We run SevenNet 0.13.0 with SevenNet-0 on 12 crystals of space group C2/m that contain nitrogen and report their calculated mean nearest-neighbour distance and density in the table.

```
crystal     mean nearest-neighbour distance (Å)  density (g/cm³)
Y6ScAlN8                                 2.3589              5.5
Zr4CN3                                   2.3060              6.9
YSc2InN4                                 2.2849              5.7
Sc5InN6                                  2.2462              5.0
ScGa2In3N6                               2.2435              7.2
Sc6InBiN8                                2.2367              6.0
Hf5NbN6                                  2.2267             12.7
Sc5AlN6                                  2.1731              4.2
TiTa2Nb2N5                               2.1455             10.2
HfTi3N4                                  2.1248              7.7
HfTi6N7                                  2.1170              6.7
YAlN2                                    2.0835              5.0
```

The table places Y6ScAlN8 at the top in mean nearest-neighbour distance, with 2.3589 Å, and YAlN2 at the bottom, with 2.0835 Å. Across the table, the mean nearest-neighbour distance gives no clear guide to the density. Despite a similar mean nearest-neighbour distance, 2.2367 Å for Sc6InBiN8 and 2.2267 Å for Hf5NbN6, the two differ clearly in the density: 6.0 g/cm³ against 12.7 g/cm³.

Such calculations cannot settle whether each crystal here can be made, and a few of them exist only on paper.